## Crystals of space group R-3 that contain sulfur: density of states near the Fermi level and lattice parameter c

Listed below are the density of states near the Fermi level and lattice parameter c of 11 crystals of space group R-3 that contain sulfur. All values were obtained from PBEsol calculations in VASP.

```
crystal    DOS within 0.2 eV of the Fermi level (states/eV per atom)   c (Å)
Li2VBiS6                                                        0.59  16.904
Li2BiSbS6                                                       0.69  17.859
Ti3VS6                                                          0.58  17.028
Ti3CoS6                                                         0.48  16.475
Ti3FeS6                                                         0.50  16.426
Li2MoGeS6                                                       0.26  16.080
Ti3NiS6                                                         0.36  16.689
Li2TaNbS6                                                       0.06  16.521
Li2NbOsS6                                                       0.71  15.842
CoNiS3                                                          0.74  14.928
Ti3MnS6                                                         0.44  16.797
```

The lattice parameter c and the density of states near the Fermi level show no systematic relation here. Among the listed crystals, the density of states near the Fermi level is highest for CoNiS3 (0.74 states/eV per atom) and lowest for Li2TaNbS6 (0.06 states/eV per atom). Whether each of these crystals can be made is not determined by these calculations, and some are known only on paper.